Crystals that contain selenium: volume per atom and density

For 12 crystals that contain selenium, the volume per atom and density were calculated with PET-OMAD-S using UPET 0.3.1, and the results are given below.

```
crystal        structure  volume per atom (Å³)  density (g/cm³)
Mg3ZnSeS3             Cm                  22.5              2.9
Mg4SeO3            Pm-3m                  12.6              3.7
Mg2Cd2SeS3            Cm                  24.5              3.8
MgZnSe2           P6_3mc                  24.2              4.2
MgCd3SeS3            R3m                  25.0              4.5
Cd4TeSe2S           P3m1                  28.7              5.5
Cd2TeSe             P3m1                  31.1              5.8
Sr2CuWSe6          Fm-3m                  24.0              6.2
Zn2CdHg5Se4S4       Amm2                  25.2              7.0
SnPbSe2             R-3m                  27.4              7.3
SnPbTeSe            P2/m                  29.8              7.4
ZnPb6Se7            R-3m                  26.8              8.2
```

The volume per atom and the density tend to rise together: a larger volume per atom usually goes with a higher density. Cd2TeSe and ZnPb6Se7 break the pattern. The volume per atom is 31.1 Å³ for Cd2TeSe and 26.8 Å³ for ZnPb6Se7, yet the density of Cd2TeSe, 5.8 g/cm³, is lower than the 8.2 g/cm³ of ZnPb6Se7. MgCd3SeS3 and Sr2CuWSe6 form another exception: MgCd3SeS3 has the larger volume per atom (25.0 Å³ against 24.0 Å³), but its density of 4.5 g/cm³ is lower than the 6.2 g/cm³ of Sr2CuWSe6. To obtain the density in g/cm³, the mean atomic mass in u is divided by the volume per atom in Å³, and the result is multiplied by 1.6605. Grouping the crystals shows that the 3 which contain tellurium reach a mean volume per atom of 29.9 Å³, against 23.6 Å³ for the others. Among these crystals, the volume per atom is largest for Cd2TeSe (31.1 Å³) and smallest for Mg4SeO3 (12.6 Å³). MgCd3SeS3 and Zn2CdHg5Se4S4 have nearly the same volume per atom (25.0 Å³ and 25.2 Å³) but clearly different densities (4.5 g/cm³ and 7.0 g/cm³).